Here are the calculated minimum optical phonon frequency, elastic constant C44 and bulk modulus for 17 crystals that contain gallium, obtained with MACE-MPA-0+D3(BJ) in MACE. The mean atomic mass column comes from the formula, not from the calculations.

| crystal | structure | mean atomic mass (u) | min. optical phonon at Γ (cm⁻¹) | C44 (GPa) | bulk modulus (GPa) |
|---|---|---|---|---|---|
| AlGaIn2O6 | P-6m2 | 42.2 | 87.37 | 102.51 | 175.7 |
| YGaPbO4 | I4mm | 61.4 | 56.88 | 80.58 | 137.8 |
| MgScGaO4 | R3m | 29.0 | 115.23 | 69.39 | 161.0 |
| GaInO3 | R3c | 46.5 | 130.43 | 68.57 | 171.0 |
| Al4GaInN6 | P3m1 | 31.4 | 69.89 | 67.81 | 171.1 |
| Sc2GaInO6 | P-3m1 | 37.0 | 46.33 | 65.58 | 154.8 |
| Al4GaAs5 | I-4 | 55.2 | 102.92 | 49.34 | 86.9 |
| Al2GaInSb4 | P-42m | 90.7 | 45.14 | 32.00 | 54.3 |
| Ga2GeS | I-42d | 61.0 | 45.44 | 29.03 | 64.7 |
| Ga2In3As3P2 | R3m | 77.1 | 32.66 | 21.64 | 64.1 |
| GaInSb2 | P3m1 | 107.0 | 38.66 | 19.02 | 48.4 |
| AlGaSeS | P3m1 | 51.9 | 28.90 | 14.27 | 33.5 |
| GaIn3S4 | P3m1 | 67.8 | 25.82 | 14.16 | 32.6 |
| Ga2In2Bi3As | R3m | 133.9 | 24.23 | 13.04 | 48.6 |
| Ga3In5Te8 | P3m1 | 112.8 | 11.54 | 10.36 | 21.1 |
| GaInS2 | P3m1 | 62.2 | 22.99 | 10.23 | 29.6 |
| Mg2Ga2Te2S3 | P-3m1 | 59.9 | 28.43 | 9.02 | 39.2 |

In most cases, the crystal with the higher elastic constant C44 also has the higher bulk modulus. An exception is YGaPbO4: its elastic constant C44 is higher than that of Al4GaInN6 (80.58 GPa against 67.81 GPa), yet its bulk modulus is lower (137.8 GPa against 171.1 GPa).

The bulk modulus is highest for AlGaIn2O6 (175.7 GPa) and lowest for Ga3In5Te8 (21.1 GPa). Averaged over the 5 crystals that contain oxygen, the bulk modulus is 160.1 GPa, against 57.8 GPa for the rest.